## Band gap and effective hole mass of crystals that contain oxygen

The following 10 crystals that contain oxygen were calculated with revTPSS in VASP 6.6.1, and the table reports their band gap and effective hole mass. The geometries were taken from an earlier relaxation performed with PBEsol. The mean atomic mass requires no calculation beyond the chemical formula of each crystal.

| crystal | structure | band gap (eV) | hole mass (mₑ) | mean atomic mass (u) |
|---|---|---|---|---|
| Y3TaO7 | C222_1 | 3.633 | 1.84 | 50.88 |
| Li4ZrTiSi2O10 | P4mm | 3.432 | 1.52 | 21.28 |
| Ca3PbO4 | C2/m | 2.539 | 4.41 | 48.93 |
| AlGaIn2O6 | R3 | 2.205 | 1.91 | 42.23 |
| SrHfAl2O6 | P4/mmm | 2.152 | 0.81 | 41.61 |
| YNbO4 | P-4m2 | 1.691 | 1.33 | 40.97 |
| Ti2SnPbO6 | P4/mmm | 1.223 | 0.38 | 51.76 |
| TiSiO4 | Cmmm | 1.212 | 1.72 | 23.32 |
| Ca8Bi4SO | Cmmm | 0.847 | 0.20 | 86.04 |
| MgZnCd2O4 | Pm | 0.509 | 0.36 | 47.31 |

Among the crystals listed, Ca3PbO4 has the largest effective hole mass, at 4.41 mₑ, while Ca8Bi4SO has the smallest, at 0.20 mₑ. In general, the band gap rises with the effective hole mass, though not in every case. TiSiO4 and SrHfAl2O6 run counter to this tendency. TiSiO4 has the larger effective hole mass of the two, 1.72 mₑ against 0.81 mₑ, but a smaller band gap, 1.212 eV against 2.152 eV.